Using LAMMPS with EAM, we calculated the Young's modulus, maximum zone-centre phonon frequency without LO shift, Debye temperature and density of 9 crystals of space group C2/m. Here are the numbers.

```
crystal   Young's modulus (GPa)  max. phonon at Γ, no LO shift (cm⁻¹)  elastic Debye temperature (K)  density (g/cm³)
FePd                     143.80                                   251                            323             10.2
Co2Cu                    163.76                                   307                            392              8.8
CoNi2Pt                  174.36                                   294                            326             13.3
Co3NiCu2                 176.11                                   308                            407              8.9
Fe7Ni                    203.50                                   374                            455              8.1
Ta2W2Mo3                 297.06                                   244                            364             14.8
Ta2W3                    298.97                                   202                            326             18.3
TaMo7                    305.31                                   282                            429             11.2
TaW4                     351.36                                   218                            353             18.8
```

The maximum zone-centre phonon frequency without LO shift is highest for Fe7Ni (374 cm⁻¹) and lowest for Ta2W3 (202 cm⁻¹). On the whole, the maximum zone-centre phonon frequency without LO shift goes down as the density goes up: where the density is higher, the maximum zone-centre phonon frequency without LO shift is mostly lower. The trend does not hold for CoNi2Pt and FePd. The density is 13.3 g/cm³ for CoNi2Pt and 10.2 g/cm³ for FePd, while the maximum zone-centre phonon frequency without LO shift is 294 cm⁻¹ for CoNi2Pt, which is higher than the 251 cm⁻¹ of FePd. If we take only the 3 crystals that contain tungsten, the mean maximum zone-centre phonon frequency without LO shift is 221 cm⁻¹. For the rest it is 303 cm⁻¹.